For 16 crystals that contain oxygen, we calculated the formation energy and band gap with PBEsol in GPAW, and the results are collected below. No calculation is needed for the mean atomic mass, which is fixed by the chemical formula.

```
crystal             mean atomic mass (u)  formation energy (eV/atom)  band gap (eV)
Mg2TaFeO6 (Fm-3m)                  38.14                       −2.00            0.0
ZnCoO2 (R-3m)                      39.08                       −0.94            0.0
AlIn2FeO6 (C2/m)                   40.85                       −1.48            0.0
ScTaCd2O6 (P4/mmm)                 54.67                       −2.10            0.0
MgZnSn2O4 (Cmmm)                   48.89                       −1.24            0.0
MgPt3O6 (Cmmm)                     70.55                       −1.05            0.3
Ge3PbO8 (Immm)                     46.09                       −1.47            0.4
Ta2NbSbO10 (Pmm2)                  52.61                       −2.38            0.9
MgZn2O3 (I4/mmm)                   33.84                       −1.83            1.5
Mg3CdO4 (Pm)                       31.17                       −2.22            1.7
WBi2O6 (Aea2)                      77.53                       −1.76            1.7
Ca2TiSnO6 (P4mm)                   34.27                       −2.68            2.0
WSn3Pb3O12 (R3)                    71.24                       −1.58            2.2
BaLa2ZrO6 (P2_1/c)                 60.24                       −3.21            2.4
HfSi2SnO8 (I-4m2)                  40.11                       −2.67            2.9
Si3GeO8 (R3m)                      23.74                       −2.42            4.5
```

On the whole, crystals with a larger band gap have a lower formation energy, though the trend is not strict. One exception is WSn3Pb3O12 against Ta2NbSbO10: WSn3Pb3O12 has the larger band gap (2.2 eV against 0.9 eV), yet its formation energy is higher, at −1.58 eV/atom compared with −2.38 eV/atom.

The same happens with Ge3PbO8 and Mg2TaFeO6: Ge3PbO8 has the larger band gap (0.4 eV vs 0.0 eV), while its formation energy (−1.47 eV/atom) is higher than that of Mg2TaFeO6 (−2.00 eV/atom). ZnCoO2 has the highest formation energy in the table, at −0.94 eV/atom, while BaLa2ZrO6 has the lowest formation energy, at −3.21 eV/atom.

Whether all of these crystals can be made is not something these calculations show. Some of them have only ever been modelled.